### Calculated density and volume per atom of crystals of space group R-3

Calculated with PBE in VASP 6.6.1, the density and volume per atom of 9 crystals of space group R-3 are collected in the table below.

| crystal | density (g/cm³) | volume per atom (Å³) |
|---|---|---|
| CaAl6C | 2.5 | 17.4 |
| Al2O3 | 3.7 | 9.2 |
| InB3 | 4.4 | 13.8 |
| SiGe6 | 4.7 | 23.3 |
| HfSn2Se6 | 5.3 | 30.9 |
| Ga6GeTe | 5.9 | 21.9 |
| In6As | 6.6 | 27.6 |
| Sn | 7.0 | 28.2 |
| PdPt2Se6 | 7.1 | 25.4 |

Density and volume per atom tend to rise together here, with some exceptions. Compare PdPt2Se6 with HfSn2Se6. The density of PdPt2Se6 is higher (7.1 g/cm³ against 5.3 g/cm³), yet its volume per atom (25.4 Å³) is smaller than that of HfSn2Se6 (30.9 Å³).

Density is the mean atomic mass divided by the volume per atom. With mass in u and volume in Å³, multiplying by 1.6605 gives g/cm³. At the top of the volume per atom range sits HfSn2Se6 with 30.9 Å³. At the bottom is Al2O3 with 9.2 Å³.